**Calculated density of states near the Fermi level and work function for films with (11-20) faces that contain copper**

The table below lists the density of states near the Fermi level and work function of 6 films with (11-20) faces that contain copper, all calculated with LDA in VASP 6.6.1. For the structures themselves we relied on a previous relaxation with PBEsol.

```
crystal            crystal structure   film  DOS within 0.2 eV of the Fermi level (states/eV per atom)  work function (eV)
NiCu(11-20)                     R-3m  6.2 Å                                                        1.2                4.87
CoCu(11-20)                     R-3m  8.6 Å                                                        1.1                4.83
ZnCuSe2(11-20)                   R3m  7.8 Å                                                        0.6                5.79
Al3CoCu(11-20)                  P3m1  6.1 Å                                                        0.5                4.86
Al5NiCuPt2(11-20)               P3m1  8.1 Å                                                        0.5                4.77
CuAuSn2(11-20)                 P-3m1  8.5 Å                                                        0.4                4.76
```

On the whole, crystals with a larger work function also have a higher density of states near the Fermi level, though the pattern is not without exceptions. One exception is ZnCuSe2(11-20) compared with NiCu(11-20). Although the work function of ZnCuSe2(11-20) is larger, at 5.79 eV against 4.87 eV, its density of states near the Fermi level of 0.6 states/eV per atom is lower than the 1.2 states/eV per atom of NiCu(11-20). No crystal in the table exceeds NiCu(11-20) in density of states near the Fermi level, which reaches 1.2 states/eV per atom there, and none falls below CuAuSn2(11-20), at 0.4 states/eV per atom.